The table lists maximum gap near the Fermi level and change in volume per atom for 8 point defects in crystals that contain oxygen. All values are calculated with PBEsol+U in SIESTA.

```
crystal    crystal structure                                                               defect  max. gap near the Fermi level (eV)  change in volume (%)
TiO2                I4_1/amd  Al-doped, +2.4% biaxial strain in the (001) plane, cell of 24 atoms                                3.45                 -1.43
Li2Ti6O13               C2/m                                                              3.85% N                                2.51                  0.48
CdTiO3                   R-3                                                              8.33% N                                2.21                  0.81
Li4H3BrO3             P2_1/m                                                             6.25% Co                                1.91                 -0.38
ZrHf2TiO8               Pmm2                                                              12.5% N                                1.57                  0.99
ZnSnO3                   R-3                                           Nb-doped, cell of 40 atoms                                1.37                  0.43
CsCuO2                  Cmcm                                                             12.5% Zn                                0.70                  0.39
InCuO2              P6_3/mmc                                           Cd-doped, cell of 32 atoms                                0.46                  0.25
```

Between change in volume per atom and maximum gap near the Fermi level there is no clear trend in these data. ZrHf2TiO8 with 12.5% N has the largest change in volume per atom (0.99 %), and Al-doped TiO2 has the smallest change in volume per atom (-1.43 %).